This table holds band gaps of 7 crystals that contain selenium. None of it is measured. I calculated everything with PBEsol+D3(BJ) in GPAW 26.7.0 with local orbitals. The structures were relaxed beforehand with r2SCAN. The mean atomic mass follows from the formula alone.

| crystal | structure | mean atomic mass (u) | band gap (eV) |
|---|---|---|---|
| ZnCu2GeSe4 | I-42m | 72.62 | 0.000 |
| Cu2SiSe3 | Cc | 65.35 | 0.264 |
| Zn2SeS | P6_3mc | 60.45 | 1.401 |
| Zn2SeS | Pmn2_1 | 60.45 | 1.518 |
| Zn2SeS | P3m1 | 60.45 | 1.345 |
| Zn2SeS | Pm | 60.45 | 1.428 |
| ZnBeSe2 | I-42d | 58.08 | 2.404 |

ZnBeSe2 has the largest band gap in the table, 2.404 eV. ZnCu2GeSe4 has the smallest, 0.000 eV. Crystals with a higher mean atomic mass mostly have a smaller band gap. Band gaps calculated with PBEsol+D3(BJ) are usually smaller than measured ones.